Values of surface energy and band gap across films with (100) faces that contain selenium

Using the unnamed code at the PBEsol level, we calculated the surface energy and band gap of 13 films with (100) faces that contain selenium. The table summarizes the results.

```
crystal,crystal structure,film,surface energy (J/m²),band gap (eV)
CdHg2Se2S(100),Cmc2_1,19.2 Å,0.18,0.44
TaNbSe8(100),P422,17.7 Å,0.14,0.00
CdSn4Se5(100),I4/m,4.7 Å,0.38,0.00
GaInAg2Se4(100),I-4,15.0 Å,0.59,0.41
Mg2ZnCdSe4(100),I-42m,14.8 Å,1.06,0.60
Al2CuAsSe2(100),I-4m2,9.9 Å,0.62,0.00
Ga2AgAsSe2(100),I-4m2,10.0 Å,0.48,0.00
HfGeSe(100),P4/nmm,14.7 Å,1.38,0.00
In2CuAsSe2(100),I-4m2,6.3 Å,0.53,0.00
BeAg2SnSe4(100),I-4,14.7 Å,0.66,0.00
Ag2HgGeSe4(100),I-42m,5.9 Å,0.40,1.13
Zn4CdTe4Se(100),Imm2,8.6 Å,0.33,1.72
TlCu2Se2(100),I4/mmm,3.8 Å,0.36,0.00
```

The data give no clear link between the band gap and the surface energy.